**Computed effective hole mass, refractive index and birefringence of crystals that contain selenium**

We calculated effective hole mass, refractive index and birefringence for 7 crystals that contain selenium. The method was r2SCAN. The program was the unnamed code. The results are listed below.

| crystal | structure | hole mass (mₑ) | long-wavelength refractive index | birefringence, extraordinary less ordinary index |
|---|---|---|---|---|
| LiGaSe2 | I-42d | 0.5 | 2.3 | 0.085 |
| GeSe2 | I-42d | 0.5 | 2.6 | 0.066 |
| BaNa2SiSe4 | I-42m | 1.0 | 2.1 | 0.053 |
| MgSe | zinc blende | 0.6 | 2.1 | 0.000 |
| Na3NbSe4 | I-43m | 0.7 | 2.4 | 0.000 |
| La2HSeSF | P3m1 | 1.4 | 2.5 | -0.005 |
| La2HSeSF | P-6m2 | 1.8 | 2.5 | -0.006 |

A larger effective hole mass tends to go with a lower birefringence. BaNa2SiSe4 and MgSe run against this tendency. The effective hole mass of BaNa2SiSe4 is larger, at 1.0 mₑ against 0.6 mₑ. Yet its birefringence is higher, at 0.053 against 0.000.